Computed values: band gap and density of crystals that contain sodium

In this example, the unnamed code and PBEsol were used to calculate the band gap and density for 11 crystals that contain sodium, and the results are collected in the table below. Keep in mind that the mean atomic mass needs no calculation of this kind, since the formula already fixes it.

\begin{tabular}{lrrrr}
\hline
crystal & structure & band gap (eV) & density (g/cm³) & mean atomic mass (u) \\
\hline
NaOH & P2\_1 & 3.63 & 2.29 & 13.33 \\
NaCl3 & Pm-3n & 0.00 & 2.73 & 32.34 \\
NaVS3 & cubic perovskite & 0.00 & 2.97 & 34.02 \\
Na2AgSbF6 & I4/m & 1.85 & 3.88 & 38.96 \\
NaYS2 & R-3m & 2.14 & 3.31 & 44.00 \\
NaY & CsCl type & 0.00 & 2.98 & 55.95 \\
Na2I & antifluorite & 0.00 & 2.44 & 57.63 \\
NaI & NiAs type & 3.51 & 3.79 & 74.95 \\
NaI & rock salt & 3.60 & 3.79 & 74.95 \\
NaI & zinc blende & 3.75 & 2.80 & 74.95 \\
NaCdI3 & cubic perovskite & 0.00 & 4.31 & 103.22 \\
\hline
\end{tabular}

A first guess might be that mean atomic mass and band gap go together, but in this table they show no clear relation.